The table below covers 15 crystals of two elements. For each one it gives the mean nearest-neighbour distance and density as I computed them with r2SCAN in the unnamed plane-wave code.

```
crystal    structure  mean nearest-neighbour distance (Å)  density (g/cm³)
Ti3Ag5          Amm2                               2.8373             8.27
PdPt3     Cu3Au type                               2.7776            18.95
Si2Ge           C2/m                               2.3737             3.40
ZrPb2           Cmcm                               3.0964            11.02
Zr2Al         I4/mcm                               2.8521             5.51
BaP            P-6m2                               2.8270             4.12
Pt2B          P4/mmm                               2.3281            17.14
PaSb2         P4/nmm                               3.1269             9.59
Ta2Ag           Cmmm                               2.7730            14.75
ZrTe         WC type                               2.9273             7.49
Cu5Pt3         P-6m2                               2.4273            13.60
ZnSe          P6_222                               2.4945             5.81
GaSn2       fluorite                               2.9607             6.38
ZrSe2         P2_1/c                               2.6704             5.79
ThNi2    cubic Laves                               2.7201            12.05
```

In this set, the mean nearest-neighbour distance and the density don't seem to be connected in any obvious way.